# Computed densities of states near the Fermi level for crystals of four elements

Below are the densities of states near the Fermi level of 10 crystals of four elements, obtained from r2SCAN calculations in GPAW. The mean atomic mass is not a calculated result but follows directly from the chemical formula.

| crystal | structure | DOS within 0.2 eV of the Fermi level (states/eV per atom) | mean atomic mass (u) |
|---|---|---|---|
| Sr2HfRuO6 | C2/m | 0.271 | 55.1 |
| Al2Co4Si3Ge | Cm | 0.299 | 44.7 |
| HfMoSiC | R3m | 0.300 | 78.6 |
| HfTiNb2C4 | C2/m | 0.308 | 57.5 |
| Al5Ni2Cu2Rh | Cm | 0.349 | 48.2 |
| NbAl5AgW2 | Fmm2 | 0.500 | 78.2 |
| ZrTi2PtSi4 | Pm | 0.517 | 61.8 |
| NbGeSnC | Pmm2 | 0.536 | 74.1 |
| Hf3Ta3C2N | P3 | 0.572 | 124.0 |
| TiTaNbMo3 | Cmm2 | 0.926 | 101.6 |

- Crystals with a higher density of states near the Fermi level tend to have a higher mean atomic mass as well.
- The trend does not hold for ZrTi2PtSi4 relative to HfMoSiC. The density of states near the Fermi level is higher for ZrTi2PtSi4 (0.517 states/eV per atom) than for HfMoSiC (0.300 states/eV per atom), while the mean atomic mass is lower for ZrTi2PtSi4 (61.8 u) than for HfMoSiC (78.6 u).
- The 4 crystals that contain niobium have a mean density of states near the Fermi level of 0.568 states/eV per atom, the others one of 0.385 states/eV per atom.
- The lowest density of states near the Fermi level, 0.271 states/eV per atom, belongs to Sr2HfRuO6, and the highest, 0.926 states/eV per atom, to TiTaNbMo3.

Some of the crystals considered exist only on paper, and calculations of this kind cannot show whether all of them can be made.